Calculated distance to the site's neighbours, change in volume per atom, substitution energy and maximum gap near the Fermi level of point defects in crystals that contain nitrogen

Listed below are the calculated distance to the site's neighbours, change in volume per atom, substitution energy and maximum gap near the Fermi level of 9 point defects in crystals that contain nitrogen. All values come from PBEsol calculations carried out in Quantum ESPRESSO.

```
crystal,crystal structure,defect,mean distance to neighbours (Å),change in volume (%),substitution energy (eV),max. gap near the Fermi level (eV)
Sr2NCl,R-3m,"C-doped, +1% biaxial strain in the (0001) plane, cell of 28 atoms",2.679,0.332,3.99,0.8
Sc2AlInN4,Pmm2,"Ga-doped, cell of 32 atoms",2.224,0.552,1.91,1.3
Ga2InN3,P3m1,"Hg-doped, cell of 24 atoms",2.208,0.328,3.09,0.2
Sc3InN4,C2/m,"Ga-doped, cell of 32 atoms",2.203,-1.567,-0.49,0.6
Si3N4,P31c,"Ge-doped, cell of 28 atoms",2.168,6.016,6.78,1.4
Ge2SiN4,I-42d,"Sb-doped, cell of 28 atoms",2.082,3.319,3.42,1.4
GaN,wurtzite,"Zr-doped, cell of 36 atoms",2.055,2.963,0.06,1.9
Ga3AlN4,P3m1,"Mg-doped, cell of 32 atoms",2.035,1.302,3.07,2.3
BN,wurtzite,"Zn-doped, cell of 36 atoms",1.832,4.381,6.79,4.7
```

Among these crystals, the change in volume per atom of Ge-doped Si3N4 is the largest, at 6.016 %. That of Ga-doped Sc3InN4 is the smallest, at -1.567 %. The table shows a tendency for the change in volume per atom to be larger in crystals whose maximum gap near the Fermi level is larger. One exception concerns Mg-doped Ga3AlN4 and Ge-doped Si3N4. The maximum gap near the Fermi level is larger for Mg-doped Ga3AlN4 (2.3 eV) than for Ge-doped Si3N4 (1.4 eV), while the change in volume per atom of Mg-doped Ga3AlN4, at 1.302 %, is smaller than that of Ge-doped Si3N4, at 6.016 %. Averaged over the 3 crystals that contain indium, the change in volume per atom is -0.229 %. For the remaining crystals the mean is 3.052 %. All defects considered are neutral. Their energies are given for atoms exchanged with the pure elements.